This table holds calculated effective hole mass and band gap for 8 crystals that contain indium. The method was LDA, run in CP2K. The geometries come from an earlier relaxation with r2SCAN. Bear in mind that the mean atomic mass is not a computed value. The formula fixes it.

```
crystal          mean atomic mass (u)  hole mass (mₑ)  band gap (eV)
Sc4InN5 (Immm)                  36.47             0.5          0.496
Sc6AlInN8 (P2)                  32.72             0.5          0.629
ScIn5N6 (P31m)                  58.59             0.4          0.665
ScIn2N3 (P3m1)                  52.77             0.4          0.682
Sc5InN6 (P-6m2)                 35.30             0.3          1.008
Al3GaInP5 (R3m)                 42.04             0.3          1.069
Al5InP6 (P3m1)                  36.30             0.4          1.288
Al5InP6 (C222)                  36.30             0.3          1.539
```

Crystals with a larger band gap tend to have a smaller effective hole mass. The rule is not strict. Compare Al5InP6 (P3m1) and Sc5InN6. Al5InP6 (P3m1) has the larger band gap, 1.288 eV against 1.008 eV. But its effective hole mass, 0.4 mₑ, is larger than the 0.3 mₑ of Sc5InN6.